The table lists ionisation energy, electron affinity and band gap for 10 films with (11-20) faces. All values were calculated with r2SCAN in GPAW 26.7.0. Relaxation of the structures was done earlier, with PBEsol, a different method.

| crystal | crystal structure | film | ionisation energy (eV) | electron affinity (eV) | band gap (eV) |
|---|---|---|---|---|---|
| BeGeAs2(11-20) | R3m | 7.6 Å | 5.2 | 4.8 | 0.41 |
| Al2GaP3(11-20) | P3m1 | 7.7 Å | 5.9 | 4.3 | 1.64 |
| GeTe(11-20) | R3m | 12.5 Å | 4.8 | 4.0 | 0.71 |
| In2SbAs(11-20) | P3m1 | 8.9 Å | 5.1 | 3.8 | 1.29 |
| GaAs(11-20) | wurtzite | 4.0 Å | 5.8 | 3.7 | 2.05 |
| ZnGaPS(11-20) | R3m | 7.6 Å | 6.0 | 3.7 | 2.33 |
| Ge(11-20) | P6_3/mmc | 8.0 Å, H-capped | 4.8 | 3.1 | 1.71 |
| HfSiC2(11-20) | P3m1 | 8.3 Å | 4.1 | 2.8 | 1.24 |
| SiGe(11-20) | wurtzite | 5.8 Å, H-capped | 5.3 | 2.8 | 2.46 |
| SiGe2Sn(11-20) | P3m1 | 4.1 Å, H-capped | 5.6 | 2.7 | 2.87 |

The largest electron affinity is found for BeGeAs2(11-20) (4.8 eV), the smallest for SiGe2Sn(11-20) (2.7 eV). A larger band gap mostly goes with a smaller electron affinity here.

Against this trend, the electron affinity of GaAs(11-20) (3.7 eV) is larger than that of HfSiC2(11-20) (2.8 eV), even though the band gap of GaAs(11-20) (2.05 eV) is larger than that of HfSiC2(11-20) (1.24 eV). Averaged over the 3 crystals that contain silicon, the electron affinity is 2.8 eV. Over the remaining crystals it is 3.9 eV.